The table lists the change in volume per atom and distance to the site's neighbours of 10 point defects in crystals that contain rhodium, calculated with r2SCAN in the unnamed plane-wave code.

| crystal | crystal structure | defect | change in volume (%) | mean distance to neighbours (Å) |
|---|---|---|---|---|
| TaAl5Rh4 | P4/mmm | Zn-doped, cell of 40 atoms | -0.1 | 2.587 |
| Rh2WO6 | P4_2/mnm | V-doped, cell of 36 atoms | -1.4 | 1.904 |
| InRh | CsCl type | 12.5% Ni | -0.7 | 2.745 |
| Zr2Rh | I4/mcm | Pd-doped, cell of 24 atoms | -0.1 | 2.829 |
| MgRh6As4 | P-6m2 | Fe-doped, cell of 33 atoms | -0.8 | 2.350 |
| Rh3Si2 | P-3m1 | Pt-doped, cell of 30 atoms | 0.6 | 2.683 |
| RhSn2 | I4/mcm | Bi-doped, cell of 24 atoms | 1.1 | 3.273 |
| RhSb3 | Im-3 | 4.17% Pb | 0.6 | 2.849 |
| Ti2Rh | I4/mmm | 2.78% Nb | 0.3 | 2.907 |
| AlRh | CsCl type | 6.25% Pt | 0.6 | 2.615 |

At the extremes of change in volume per atom lie Bi-doped RhSn2, with 1.1 %, and V-doped Rh2WO6, with -1.4 %. In most cases, the distance to the site's neighbours is larger where the change in volume per atom is larger. AlRh with 6.25% Pt departs from this trend: its change in volume per atom of 0.6 % exceeds the -0.1 % of Pd-doped Zr2Rh, yet its distance to the site's neighbours of 2.615 Å is smaller than the 2.829 Å of Pd-doped Zr2Rh.